Crystals that contain indium compared by minimum direct gaps

We calculate the minimum direct gaps of 10 crystals that contain indium with WC in GPAW and collect the values in the table below. We take the crystal structures from an earlier relaxation with HSE06. The formula alone fixes the mean atomic mass, so it is not a calculated result.

| crystal | structure | mean atomic mass (u) | minimum direct gap (eV) |
|---|---|---|---|
| AlInAs2 | P3m1 | 72.91 | 0.480 |
| In2S3 | R-3c | 65.16 | 0.605 |
| InAgO2 | P6_3/mmc | 63.67 | 0.975 |
| GaInP2 | P3m1 | 61.62 | 0.464 |
| In2O3 | R-3c | 55.53 | 1.181 |
| AlInP2 | I-42d | 50.94 | 1.597 |
| AlInP2 | P3m1 | 50.94 | 1.520 |
| In2Ge2O7 | C2/m | 44.26 | 2.069 |
| InAlN2 | P3m1 | 42.45 | 0.999 |
| VInO4 | I4_1/a | 38.29 | 1.756 |

In most pairs of crystals, the one with the higher mean atomic mass has the smaller minimum direct gap. AlInP2 (I-42d) and InAlN2 go against this tendency: AlInP2 (I-42d) has the higher mean atomic mass (50.94 u against 42.45 u), yet its minimum direct gap is larger (1.597 eV against 0.999 eV).

In2Ge2O7 has the largest minimum direct gap in the table, 2.069 eV, and GaInP2 the smallest, 0.464 eV. The mean minimum direct gap is 1.495 eV for the 4 crystals that contain oxygen and 0.944 eV for all others.